## Maximum atomic spin moment and maximum gap near the Fermi level across point defects in crystals that contain oxygen

The table below covers 6 point defects in crystals that contain oxygen. The maximum atomic spin moment and maximum gap near the Fermi level in it were calculated with PBE0, using the unnamed plane-wave code. We took the structures as relaxed with PBEsol and then ran the calculations on them.

\begin{tabular}{lrrrr}
\hline
crystal & crystal structure & defect & max. spin moment of an atom (μB) & max. gap near the Fermi level (eV) \\
\hline
ScZnAlO4 & R3m & Al vacancy, cell of 27 atoms & 0.46 & 4.02 \\
LuAsO4 & I4\_1/amd & Mo-doped, cell of 48 atoms & 0.43 & 3.43 \\
Mg3Zn2O5 & R-3m & N-doped, cell of 40 atoms & 0.55 & 3.07 \\
Li4Co3OF8 & Cm & Co vacancy (site 1 of 3), cell of 47 atoms & 2.66 & 2.17 \\
KLaRu2O6 & Amm2 & Ta-doped, cell of 30 atoms & 1.16 & 1.19 \\
Ba2TiSnO6 & Amm2 & As-doped, cell of 30 atoms & 0.36 & 0.94 \\
\hline
\end{tabular}

For maximum atomic spin moment, the two ends are the Co vacancy in Li4Co3OF8 at 2.66 μB and As-doped Ba2TiSnO6 at 0.36 μB. For maximum gap near the Fermi level and maximum atomic spin moment, there's no clear pattern across the table.